We report the defect formation energy, maximum shift of a host atom and outward shift of the neighbours of 11 point defects in crystals that contain silver. Every value results from a calculation with MACE-MPA-0 in MACE.

```
crystal     crystal structure                                                                 defect  defect formation energy (eV)  max. shift of a host atom (Å)  mean outward shift of neighbours (Å)
Ag5PS4Cl2                Amm2                             Ag vacancy (3-fold site), cell of 35 atoms                           0.1                           0.87                                -0.074
AlAg                     Pmmn  Al vacancy, −1.2% biaxial strain in the (010) plane, cell of 31 atoms                           0.4                           0.05                                -0.030
Li3Be4AgP4               I4mm                              P vacancy (site 2 of 3), cell of 23 atoms                           2.6                           0.26                                -0.028
Zr3Ag              Cu3Au type                             Zr vacancy (site 2 of 2), cell of 31 atoms                           1.5                           0.15                                -0.065
Ni4CuAgSn2               R-3m                                    Ni-on-Cu antisite, cell of 32 atoms                           0.1                           0.02                                 0.005
Cu3Ag              Cu3Au type                                           Ag vacancy, cell of 31 atoms                           1.0                           0.08                                -0.078
Li2AlAg                 F-43m            Ag-on-Li antisite (next to 4 Al and 4 Li), cell of 32 atoms                           0.0                           0.03                                -0.010
Mg2AgPt                P4/mmm                                           Pt vacancy, cell of 31 atoms                           1.8                           0.06                                -0.024
LaAgO2               P6_3/mmc                                            O vacancy, cell of 31 atoms                           4.3                           0.39                                -0.391
ZnAg3                P6_3/mmc                                    Zn-on-Ag antisite, cell of 24 atoms                           0.1                           0.08                                -0.023
Al2CoAg                P4/mmm                                           Ag vacancy, cell of 31 atoms                           0.6                           0.08                                -0.054
```

Of all entries, the Ag vacancy in Ag5PS4Cl2 shows the largest maximum shift of a host atom, at 0.87 Å, while the Ni-on-Cu antisite in Ni4CuAgSn2 shows the smallest maximum shift of a host atom, at 0.02 Å. The maximum shift of a host atom and the outward shift of the neighbours run in opposite directions: where the maximum shift of a host atom is larger, the outward shift of the neighbours is usually smaller. The trend does not hold for the P vacancy in Li3Be4AgP4 and the Ag vacancy in Cu3Ag. Although the maximum shift of a host atom of the P vacancy in Li3Be4AgP4 is larger (0.26 Å against 0.08 Å), its outward shift of the neighbours is larger (-0.028 Å against -0.078 Å).

We treat the defects as neutral and take the pure elements as the source and sink of the exchanged atoms.